## Computed values of outward shift of the neighbours and defect formation energy for point defects in crystals that contain niobium

Below are 15 point defects in crystals that contain niobium with their outward shift of the neighbours and defect formation energy. All values are calculated, with PBEsol in VASP.

```
crystal      crystal structure                                               defect  mean outward shift of neighbours (Å)  defect formation energy (eV)
RbNbO3                    Amm2                         Nb vacancy, cell of 29 atoms                                -0.230                          12.7
Li2TaNbO6                   R3    Ta-on-Li antisite (site 1 of 2), cell of 40 atoms                                -0.058                           2.9
NbW4                    I4/mmm                   W-on-Nb antisite, cell of 25 atoms                                -0.015                           0.3
TaNbN2                   P-3m1           N vacancy (next to 6 Nb), cell of 31 atoms                                -0.008                           3.2
NbAl10Mo                  P312    Nb-on-Al antisite (site 1 of 5), cell of 36 atoms                                 0.014                           0.3
TaNb5N6                   Pmm2            N vacancy (site 2 of 4), cell of 23 atoms                                 0.015                           4.9
Ti2TaNbAl12               Pmmm    Ta-on-Al antisite (site 1 of 6), cell of 32 atoms                                 0.020                           0.9
TaNbCN                    P3m1                    C-on-N antisite, cell of 36 atoms                                 0.022                           1.5
NbO                      Pm-3m                         Nb vacancy, cell of 23 atoms                                 0.025                          -2.3
TiTa2NbC4                 P2/m                         Nb vacancy, cell of 31 atoms                                 0.029                           5.5
KSrNbPO6                 F-43m                         Sr vacancy, cell of 39 atoms                                 0.031                           2.3
Ti2NbCN2                  P3m1                          C vacancy, cell of 23 atoms                                 0.059                           1.0
TiNbCN                   I-4m2  C vacancy (next to 2 Nb and 4 Ti), cell of 31 atoms                                 0.077                           1.2
K3Ta2NbO9               P4/mmm            O vacancy (site 2 of 4), cell of 29 atoms                                 0.164                           5.6
NbSi2C3                   P3m1           Si vacancy (site 1 of 2), cell of 23 atoms                                 0.228                           5.9
```

The outward shift of the neighbours ranges from -0.230 Å for the Nb vacancy in RbNbO3 to 0.228 Å for the Si vacancy in NbSi2C3. The outward shift of the neighbours and the defect formation energy do not appear to be related in any clear way here. Averaged over the 5 crystals that contain carbon, the outward shift of the neighbours is 0.083 Å. For the rest it is -0.004 Å.

The defects carry no charge, and each energy assumes that atoms are exchanged with the pure elements.